# Band gaps in a set of crystals that contain scandium

Below are the band gaps of 9 crystals that contain scandium. We calculated them with TPSS, using VASP. Structural relaxation was done first, with r2SCAN, not with the method used for the values here. Bear in mind that the mean atomic mass is not a computed value. The formula fixes it.

```
crystal      structure  band gap (eV)  mean atomic mass (u)
Sc3AlN4           P2/c           0.37                 27.23
Sc3Al3Ga2P8       Cmm2           0.96                 37.69
KScTi2O6          Amm2           2.49                 27.58
ScBiO3             R3m           2.99                 60.39
Sc2GeTe2Se2      I-4m2           0.16                 82.24
Sc2AlInN4         Cmmm           0.97                 35.97
LaYSc2O6        P4/mmm           2.66                 41.37
Sc9InSn2B3       P-3m1           0.00                 52.62
YSc2InN4          P2/m           0.82                 43.71
```

The band gap ranges from 0.00 eV for Sc9InSn2B3 to 2.99 eV for ScBiO3. There is no clear link between band gap and mean atomic mass in this table.